Defect formation energy, maximum shift of a host atom and outward shift of the neighbours for a set of point defects in crystals that contain tellurium

We report the defect formation energy, maximum shift of a host atom and outward shift of the neighbours of 19 point defects in crystals that contain tellurium. The values were obtained from SevenNet-0+D3(BJ) calculations in SevenNet.

```
crystal       crystal structure                                                                      defect  defect formation energy (eV)  max. shift of a host atom (Å)  mean outward shift of neighbours (Å)
Te6Br2O11                  Cmcm                                   O vacancy (site 1 of 4), cell of 37 atoms                           2.4                            0.5                                  0.48
WMoTeS3                    P3m1                                         Te-on-Mo antisite, cell of 24 atoms                           3.5                            0.3                                  0.21
Mg4Hg2Te3Se3               P3m1                           Te-on-Se antisite (site 1 of 3), cell of 48 atoms                           0.4                            0.2                                  0.12
Zn5Te3Se2                   R3m                           Te-on-Se antisite (site 1 of 2), cell of 30 atoms                           0.5                            0.1                                  0.12
Sb2Te2Se                    R3m                                                Se vacancy, cell of 34 atoms                           1.2                            0.1                                  0.10
BiSb3Te6                    R3m                           Bi-on-Sb antisite (site 1 of 3), cell of 30 atoms                          −0.2                            0.1                                  0.05
Bi2Sb2Te3Se3                 Pm                        Se vacancy (next to 2 Bi and 4 Sb), cell of 29 atoms                           1.4                            0.1                                  0.01
CrSiTe3                       –                                  Si-on-Cr antisite, sheet, cell of 30 atoms                           0.8                            0.0                                  0.01
Mo2TeSeS2                  P3m1  S-on-Se antisite, −3% biaxial strain in the (0001) plane, cell of 24 atoms                          −0.6                            0.0                                 −0.02
Bi2SbTe3                   P3m1                           Sb-on-Bi antisite (site 4 of 4), cell of 36 atoms                           0.1                            0.0                                 −0.04
Bi4Te3S3                   P2/m                            S-on-Te antisite (3-fold site), cell of 30 atoms                          −0.3                            0.1                                 −0.04
Sb2Te3                     R-3m                           Sb-on-Te antisite (3-fold site), cell of 35 atoms                           0.8                            0.1                                 −0.08
BiTe                      P-3m1                                  Te vacancy (site 2 of 3), cell of 35 atoms                           1.1                            0.3                                 −0.23
ZnCdTe2                   P-4m2                                                Cd vacancy, cell of 31 atoms                           1.4                            0.4                                 −0.38
Cd3Hg3TeSe5                P3m1                                  Se vacancy (site 3 of 5), cell of 35 atoms                           1.8                            1.7                                 −0.49
AlGa2Te3                   C2/m                                 Te vacancy (next to 3 Ga), cell of 35 atoms                           1.6                            0.6                                 −0.49
InTe                      P-6m2                                  Te vacancy (site 2 of 2), cell of 31 atoms                           1.7                            0.5                                 −0.50
Zn3CdHg3Te7                 R3m                                  Te vacancy (site 2 of 7), cell of 41 atoms                           1.3                            1.2                                 −0.57
Ga8TeSe7                   P3m1                                  Ga vacancy (site 7 of 8), cell of 47 atoms                           1.9                            1.2                                 −0.61
```

Of all crystals listed, the Te-on-Mo antisite in WMoTeS3 has the highest defect formation energy (3.5 eV), while the S-on-Se antisite in Mo2TeSeS2 has the lowest defect formation energy (−0.6 eV). There is a tendency for the defect formation energy to be higher where the maximum shift of a host atom is larger. A departure from this pattern appears for the Te vacancy in Zn3CdHg3Te7 and the Te-on-Mo antisite in WMoTeS3. The maximum shift of a host atom is larger for the Te vacancy in Zn3CdHg3Te7 (1.2 Å) than for the Te-on-Mo antisite in WMoTeS3 (0.3 Å), yet the defect formation energy is lower for the Te vacancy in Zn3CdHg3Te7 (1.3 eV) than for the Te-on-Mo antisite in WMoTeS3 (3.5 eV). A further exception is found for the Bi-on-Sb antisite in BiSb3Te6 relative to the Si-on-Cr antisite in CrSiTe3. Its maximum shift of a host atom of 0.1 Å is larger than the value of 0.0 Å for the Si-on-Cr antisite in CrSiTe3. Its defect formation energy, however, is lower, at −0.2 eV compared with 0.8 eV. Averaged over the 5 crystals that contain bismuth, the defect formation energy is 0.4 eV, against 1.3 eV for the rest. The defects considered are neutral. Defect energies are given for atoms exchanged with the pure elements.